### Silicon vacancies: maximum shift of a host atom and defect formation energy

The following table gives maximum shift of a host atom and defect formation energy for 17 silicon vacancies. Each value is a calculated one. The method is PET-OMAD-S, and the program is UPET 0.3.1.

| crystal | crystal structure | defect | max. shift of a host atom (Å) | defect formation energy (eV) |
|---|---|---|---|---|
| Cr3Si | Pm-3n | Si vacancy, cell of 31 atoms | 0.044 | 4.1 |
| Pt4SiGe | C2/m | Si vacancy, cell of 23 atoms | 0.068 | 3.4 |
| TiNiSi4 | R-3m | Si vacancy (7-fold site), cell of 23 atoms | 0.095 | 1.9 |
| PdPt7Si7Ge | Pm | Si vacancy (site 4 of 7), cell of 31 atoms | 0.104 | 1.4 |
| ZrTiSi4 | Amm2 | Si vacancy (site 3 of 4), cell of 29 atoms | 0.109 | 1.8 |
| TiNb2MoSi8 | C222 | Si vacancy (next to 1 Mo, 3 Nb, 9 Si and 1 Ti), cell of 23 atoms | 0.143 | 1.9 |
| Pd3PtSiGe3 | Pm | Si vacancy, cell of 31 atoms | 0.159 | 1.5 |
| W3MoSi6Ge2 | Pm | Si vacancy (next to 2 Ge, 3 Si and 5 W), cell of 23 atoms | 0.182 | 2.2 |
| WSiGe | C2/m | Si vacancy, cell of 35 atoms | 0.198 | 2.2 |
| Zr2HfTiSi8 | Cm | Si vacancy (site 2 of 6), cell of 23 atoms | 0.243 | 1.2 |
| Si3GeSnC3 | P3m1 | Si vacancy (site 3 of 3), cell of 31 atoms | 0.265 | 5.1 |
| Si7Sn | P-4m2 | Si vacancy (site 3 of 4), cell of 31 atoms | 0.347 | 3.3 |
| Si7Ge | I-42m | Si vacancy (site 3 of 3), cell of 31 atoms | 0.348 | 3.3 |
| Si9GeC4 | Cm | Si vacancy (site 5 of 9), cell of 41 atoms | 0.480 | 1.6 |
| Si3Ge5Sn2 | Imm2 | Si vacancy (site 1 of 2), cell of 29 atoms | 0.509 | 2.1 |
| Si2Ge | Cm | Si vacancy (site 3 of 8), cell of 23 atoms | 0.712 | 2.5 |
| Si7Ge4Sn | Cm | Si vacancy (site 6 of 7), cell of 23 atoms | 1.657 | 1.6 |

There is no clear trend between the defect formation energy and the maximum shift of a host atom among these crystals. In this table, the maximum shift of a host atom of the Si vacancy in Si7Ge4Sn is the largest, at 1.657 Å. That of the Si vacancy in Cr3Si is the smallest, at 0.044 Å.

Only neutral defects are considered. The energies are for atoms exchanged with the pure elements.